## Calculated shear modulus, density and Poisson's ratio for crystals of space group Pn-3m

The following shear modulus, density and Poisson's ratio values were obtained from VASP 6.6.1 calculations with PBEsol. The set comprised 10 crystals of space group Pn-3m.

| crystal | shear modulus (GPa) | density (g/cm³) | Poisson's ratio |
|---|---|---|---|
| NaLi3O2 | 15 | 2.12 | 0.401 |
| KNa3O2 | 14 | 2.38 | 0.349 |
| Ca3MgGe2 | 19 | 2.85 | 0.289 |
| Au2S | 3 | 9.86 | 0.479 |
| Au2O | 2 | 13.22 | 0.491 |
| Au2Se | 2 | 9.43 | 0.486 |
| NaLi3Te2 | 14 | 3.29 | 0.270 |
| Al3GaAu2 | 38 | 8.33 | 0.345 |
| NaLi3S2 | 21 | 1.71 | 0.271 |
| Na3LiTe2 | 11 | 3.08 | 0.290 |

A higher shear modulus mostly went together with a lower Poisson's ratio. Al3GaAu2 and NaLi3Te2 went against this trend. Al3GaAu2 had the higher shear modulus of the two (38 GPa against 14 GPa), yet its Poisson's ratio was higher: 0.345 against 0.270. Of the entries, 4 contain gold. Their mean Poisson's ratio was 0.450, against 0.312 for the others.